Calculated Young's modulus and volume per atom of crystals of space group Cmm2

UPET 0.3.1 calculations at the PET-OMat-S level gave the Young's modulus and volume per atom of 11 crystals of space group Cmm2 shown in the table. The mean atomic mass is not a result of the calculations. It follows directly from the chemical formula.

\begin{tabular}{lrrr}
\hline
crystal & Young's modulus (GPa) & volume per atom (Å³) & mean atomic mass (u) \\
\hline
MnCo7 & 214.6 & 10.9 & 58.43 \\
MnFeCo2 & 110.7 & 11.3 & 57.16 \\
Mn4Ni7Pt5 & 226.9 & 12.9 & 100.38 \\
ZrFe3Mo3Si6 & 237.6 & 14.3 & 55.01 \\
ZrFe3Mo3Ge6 & 214.5 & 15.5 & 75.57 \\
TaNbWMo3 & 224.6 & 16.6 & 124.26 \\
ZrFe3Mo3Sn6 & 169.9 & 18.4 & 96.84 \\
Cu2AuAsSe2S2 & 32.5 & 21.8 & 77.63 \\
Al2Ga2SbAs3 & 90.0 & 25.2 & 67.49 \\
TaCuAg2Te2S2 & 37.0 & 28.2 & 97.44 \\
Mg3Zn3Cd2Te8 & 40.4 & 33.0 & 94.67 \\
\hline
\end{tabular}

With 237.6 GPa, ZrFe3Mo3Si6 has the highest Young's modulus in the table, while Cu2AuAsSe2S2 has the lowest, 32.5 GPa. For most crystals in the table, a higher Young's modulus corresponds to a smaller volume per atom. TaNbWMo3 has a higher Young's modulus than MnFeCo2 (224.6 GPa against 110.7 GPa), but its volume per atom is larger (16.6 Å³ against 11.3 Å³). The Young's modulus decreases steadily along ZrFe3Mo3Si6 237.6 GPa, ZrFe3Mo3Ge6 214.5 GPa, ZrFe3Mo3Sn6 169.9 GPa, in which a single element is replaced by the heavier members of its group.